Using VASP 6.6.1 at the optB88-vdW level, we computed the band gaps of 10 crystals of space group P4/mmm. The table collects these results. Each crystal structure was first relaxed with PBE, and the calculations started from these geometries. The column with the mean atomic mass comes straight from the formula, not from the calculations.

```
crystal    band gap (eV)  mean atomic mass (u)
ZrHfCd2O6          0.000                    59
Fe2Co2N            0.000                    49
CoCu6Ag            0.000                    69
Mn3Fe4Pt           0.000                    73
Sr2SnPbO6          0.000                    60
NaZr2BiO6          1.816                    51
Sr2ZrSnO6          2.443                    48
Sr2HfSnO6          2.446                    57
CaZr2PbO6          2.842                    53
BaCaZr2O6          3.276                    46
```

Compare the mean atomic mass with the band gap: where the first is higher, the second is usually smaller. Sr2HfSnO6 and Fe2Co2N go against this. The mean atomic mass is higher for Sr2HfSnO6 (57 u) than for Fe2Co2N (49 u), whereas the band gap of Sr2HfSnO6, 2.446 eV, is larger than that of Fe2Co2N, 0.000 eV. Among the crystals that contain oxygen, 7 in number, the band gap averages 1.832 eV. The other crystals average 0.000 eV.